Table of density of states near the Fermi level and Fermi velocity for crystals of space group R3m that contain nitrogen

Here we collect the density of states near the Fermi level and Fermi velocity of 12 crystals of space group R3m that contain nitrogen. The values come from calculations with PBEsol+SOC, run in VASP 6.6.1. All structures were first relaxed with r2SCAN. The calculations here used those structures. Unlike the other columns, the mean atomic mass is not computed. It is fixed by the formula.

| crystal | DOS within 0.2 eV of the Fermi level (states/eV per atom) | mean Fermi velocity (×10⁵ m/s) | mean atomic mass (u) |
|---|---|---|---|
| In2AsN | 0.170 | 3.657 | 80 |
| ZrHfCN | 0.248 | 8.333 | 74 |
| TaNbCN | 0.287 | 7.652 | 75 |
| HfTaCN | 0.297 | 7.508 | 96 |
| ZrTaCN | 0.305 | 7.279 | 75 |
| ZrTiCN | 0.312 | 6.464 | 41 |
| Ti2SiN | 0.321 | 5.315 | 34 |
| ZrNbCN | 0.337 | 6.546 | 53 |
| TaMoCN | 0.362 | 5.497 | 76 |
| Ti2GaN | 0.466 | 3.348 | 45 |
| Ti2AlN | 0.473 | 3.443 | 34 |
| Ti2InN | 0.587 | 2.564 | 56 |

Crystals with a higher Fermi velocity mostly have a lower density of states near the Fermi level. ZrTaCN and In2AsN go against this trend. ZrTaCN has the higher Fermi velocity of the two, 7.279 ×10⁵ m/s against 3.657 ×10⁵ m/s. Yet its density of states near the Fermi level is higher: 0.305 states/eV per atom against 0.170 states/eV per atom.

In the series Ti2AlN 3.443 ×10⁵ m/s, Ti2GaN 3.348 ×10⁵ m/s, Ti2InN 2.564 ×10⁵ m/s, one element moves down its group. The Fermi velocity decreases with each step. Of all crystals here, ZrHfCN has the highest Fermi velocity, with 8.333 ×10⁵ m/s. At the other end is Ti2InN, with 2.564 ×10⁵ m/s. The 7 crystals that contain carbon have a mean Fermi velocity of 7.040 ×10⁵ m/s. The others have a mean of 3.665 ×10⁵ m/s.

Whether every crystal here can be made is not shown by these calculations. Some have only been described on paper.